## On the mean nearest-neighbour distance and density of crystals that contain manganese

In the table that follows, 9 crystals that contain manganese are listed together with their mean nearest-neighbour distance and density. These values were not measured but calculated, with SevenNet-0 in SevenNet.

| crystal | structure | mean nearest-neighbour distance (Å) | density (g/cm³) |
|---|---|---|---|
| MnS2 | Pa-3 | 2.296 | 4.7 |
| MnGa2Se4 | I-42m | 2.472 | 4.7 |
| MnAu | CsCl type | 2.796 | 12.4 |
| Mn2NiCuSb2 | P-4m2 | 2.583 | 7.2 |
| ZrHf3Mn8 | P3m1 | 2.566 | 10.4 |
| MnAl4Ni | I4/mmm | 2.466 | 4.0 |
| MnCo2Pb | Heusler | 2.645 | 11.1 |
| Ti2MnSnO6 | R3 | 1.977 | 5.0 |
| MnGaCo2 | Heusler | 2.478 | 8.6 |

Of all the crystals listed, MnAu had the largest mean nearest-neighbour distance and Ti2MnSnO6 the smallest. Where the density was higher, the mean nearest-neighbour distance was mostly larger too. One exception was Ti2MnSnO6: its density was higher than that of MnAl4Ni (5.0 g/cm³ against 4.0 g/cm³), yet its mean nearest-neighbour distance, 1.977 Å, was smaller than the 2.466 Å of MnAl4Ni.